Crystals of four elements and their density of states at the Fermi level, volume per atom and formation energy

The table lists the density of states at the Fermi level, volume per atom and formation energy of 7 crystals of four elements, calculated with PBE+D3(BJ) in the unnamed plane-wave code.

```json
[
  {"crystal": "HfWSeS3 (P3m1)", "DOS at the Fermi level (states/eV per atom)": 0.2, "volume per atom (Å³)": 19.886, "formation energy (eV/atom)": -1.068},
  {"crystal": "HfReSe2S2 (P3m1)", "DOS at the Fermi level (states/eV per atom)": 0.6, "volume per atom (Å³)": 20.517, "formation energy (eV/atom)": -0.761},
  {"crystal": "TaSnSe2S2 (P3m1)", "DOS at the Fermi level (states/eV per atom)": 0.5, "volume per atom (Å³)": 21.521, "formation energy (eV/atom)": -0.546},
  {"crystal": "TiWSeS3 (P3m1)", "DOS at the Fermi level (states/eV per atom)": 0.3, "volume per atom (Å³)": 18.398, "formation energy (eV/atom)": -1.017},
  {"crystal": "TaMoSe2S2 (P3m1)", "DOS at the Fermi level (states/eV per atom)": 0.5, "volume per atom (Å³)": 19.299, "formation energy (eV/atom)": -0.903},
  {"crystal": "ReSnSe2S2 (P3m1)", "DOS at the Fermi level (states/eV per atom)": 0.5, "volume per atom (Å³)": 20.911, "formation energy (eV/atom)": -0.157},
  {"crystal": "GaBiTeSe2 (R3m)", "DOS at the Fermi level (states/eV per atom)": 0.1, "volume per atom (Å³)": 26.036, "formation energy (eV/atom)": -0.313}
]
```

The volume per atom is largest for GaBiTeSe2 and smallest for TiWSeS3. A larger volume per atom generally goes with a higher formation energy, although not in every case. The tendency does not hold for HfWSeS3 and TiWSeS3. Although HfWSeS3 has a larger volume per atom, 19.886 Å³ compared with 18.398 Å³, its formation energy of -1.068 eV/atom is lower than the -1.017 eV/atom of TiWSeS3.